Using the unnamed code with r2SCAN+rVV10, the mean nearest-neighbour distance and band gap were calculated for each of 19 crystals of four elements, and the table records the results.

```
crystal      structure  mean nearest-neighbour distance (Å)  band gap (eV)
Mg4ZrHfO8         C2/m                               2.0285          4.566
Sr2TiSnO6         I4/m                               2.0929          3.654
Ca2NbBiO6         Pmm2                               2.0456          1.688
Sr2NbPbO6       P4/mmm                               2.2059          0.000
CaLa2MnO6          R-3                               2.0307          3.069
Ti2Nb2CN3         P4mm                               2.1218          0.000
ZrHfSi2Se2        P4mm                               2.6673          0.000
CaTi2PbO6         P4mm                               1.9970          2.361
GaIn5As2P4          P1                               2.4856          0.822
LaZnPO          P4/nmm                               2.4165          0.870
TaNbAl2O8           Cm                               1.8284          3.481
Sr3Nb2CdO9       P-3m1                               2.1380          3.366
BaSrTi2O6         Pmm2                               2.0785          2.253
Re2Mo2Te7Se         Pm                               2.6787          0.000
Mg2ZnHgO4         Amm2                               1.9842          0.996
Zn5CdTe3Se3       P3m1                               2.5231          0.516
Sc4Te2SeS3          Cm                               2.6626          0.490
In8WSe6S          P3m1                               2.6216          0.000
ZrTi3Ni4Ge4      P-43m                               2.4372          0.755
```

Of all entries, Re2Mo2Te7Se had the largest mean nearest-neighbour distance (2.6787 Å) and TaNbAl2O8 the smallest mean nearest-neighbour distance (1.8284 Å). On the whole, the band gap was smaller where the mean nearest-neighbour distance was larger. For Sr2TiSnO6 compared with Mg2ZnHgO4, the tendency was reversed. The mean nearest-neighbour distance was 2.0929 Å against 1.9842 Å, while the band gap was 3.654 eV against 0.996 eV, so Sr2TiSnO6 had the larger mean nearest-neighbour distance and still the larger band gap. Nearly equal mean nearest-neighbour distances did not mean similar band gaps: Sr2TiSnO6 and Ti2Nb2CN3, at 2.0929 Å and 2.1218 Å, had band gaps of 3.654 eV and 0.000 eV.

The calculations said nothing about whether every one of these crystals can be synthesised. Some are known only as predictions.